# Table of formation energy and density of states near the Fermi level for crystals of four elements

We calculate the formation energy and density of states near the Fermi level of 15 crystals of four elements with r2SCAN, using the unnamed code, and collect the results in the table below.

```
crystal              formation energy (eV/atom)  DOS within 0.2 eV of the Fermi level (states/eV per atom)
WMoSi3Ge (P4mm)                           -0.28                                                        0.1
NiPtSiGe (P2_1/m)                         -0.48                                                        0.4
TiPtSiGe (Pmn2_1)                         -0.58                                                        0.4
ScAl2GaSb4 (P4/mmm)                       -0.19                                                        0.5
Zr2TaSbN4 (P-6m2)                         -0.96                                                        0.3
Ba2AlOsS6 (Fm-3m)                         -1.17                                                        0.7
HfTi2TaN4 (Pmm2)                          -1.67                                                        0.4
NbCrAlC (P6_3mc)                          -0.29                                                        0.5
ZrTiNbN3 (Imm2)                           -1.65                                                        0.4
Zn2CdTe2O (Cm)                            -0.69                                                        0.0
Zr2HfCN2 (P3m1)                           -1.69                                                        0.3
TiMoSiC (P6_3mc)                          -0.59                                                        0.3
La2TiFeO6 (Fm-3m)                         -3.14                                                        0.2
VW3CN3 (P3m1)                             -0.44                                                        0.4
KSrZr2O6 (P4/mmm)                         -3.10                                                        0.6
```

In this table, formation energy and density of states near the Fermi level show no clear relation. The table places ScAl2GaSb4 at one end of the formation energy range, with -0.19 eV/atom, and La2TiFeO6 at the other, with -3.14 eV/atom. For the 3 crystals that contain oxygen, the mean formation energy is -2.31 eV/atom. For all others it is -0.83 eV/atom.